### Calculated density of states near the Fermi level and maximum atomic spin moment of crystals that contain manganese

The table lists the calculated density of states near the Fermi level and maximum atomic spin moment of 12 crystals that contain manganese, obtained with LDA in Quantum ESPRESSO 7.5. All crystal structures were relaxed beforehand with PBE. The mean atomic mass follows from the formula and is not a calculated result.

```
crystal     structure  DOS within 0.2 eV of the Fermi level (states/eV per atom)  max. spin moment of an atom (μB)  mean atomic mass (u)
MnFeNiPt         P4mm                                                       1.94                             3.260                 91.14
MnNi6Pt        P4/mmm                                                       1.58                             3.056                 75.27
Mn2CoNi          Pmm2                                                       1.45                             0.107                 56.88
MnCoPd3Pt3       Pmm2                                                       1.34                             3.769                127.30
MnFeNi6        P4/mmm                                                       0.79                             3.141                 57.87
Mn2AlB2          Cmmm                                                       0.62                             0.297                 31.70
Mn2CoPd        P4/mmm                                                       0.54                             3.366                 68.81
MnMoB2         I4_1md                                                       0.53                             1.634                 43.13
MnAl2Ni        P4/mmm                                                       0.49                             2.088                 41.90
MnCuAs         P4/nmm                                                       0.33                             3.127                 64.47
MnCrB8           P2/m                                                       0.26                             0.395                 19.34
MnWB8            P2/m                                                       0.18                             0.546                 32.53
```

In the table, the highest density of states near the Fermi level belongs to MnFeNiPt (1.94 states/eV per atom) and the lowest density of states near the Fermi level to MnWB8 (0.18 states/eV per atom). Crystals with a higher mean atomic mass tend to have a higher density of states near the Fermi level. Compared with Mn2AlB2, MnCuAs has the higher mean atomic mass (64.47 u against 31.70 u), yet its density of states near the Fermi level is lower, at 0.33 states/eV per atom against 0.62 states/eV per atom. Averaged over the 3 crystals that contain platinum, the density of states near the Fermi level is 1.62 states/eV per atom. The remaining crystals average 0.58 states/eV per atom.